Calculated values of the band gaps for 10 crystals of space group P3m1 are summarized below. The calculations used AM05 as implemented in SIESTA. The crystal structures had been relaxed with PBEsol before these calculations. The column for the mean atomic mass is derived from the formula rather than from the calculations.

```
crystal   band gap (eV)  mean atomic mass (u)
GaAlN2              2.9                  31.2
GaAlP2              1.5                  39.7
Al3InN4             1.3                  31.5
InAlN2              1.1                  42.5
GaAlAs2             1.0                  61.6
GaAlSb2             0.4                  85.1
Ga6AsN5             0.0                  46.9
TaNbN               0.0                  96.0
Ga6Sb5As            0.0                  91.8
GaIn5N6             0.0                  60.7
```

In general, the band gap is smaller where the mean atomic mass is higher, with some exceptions. GaAlSb2 runs against this trend. Its mean atomic mass is higher than that of Ga6AsN5 (85.1 u against 46.9 u), yet its band gap is larger (0.4 eV against 0.0 eV). With almost equal mean atomic masses (31.2 u for GaAlN2, 31.5 u for Al3InN4), the two crystals still differ distinctly in band gap: 2.9 eV against 1.3 eV.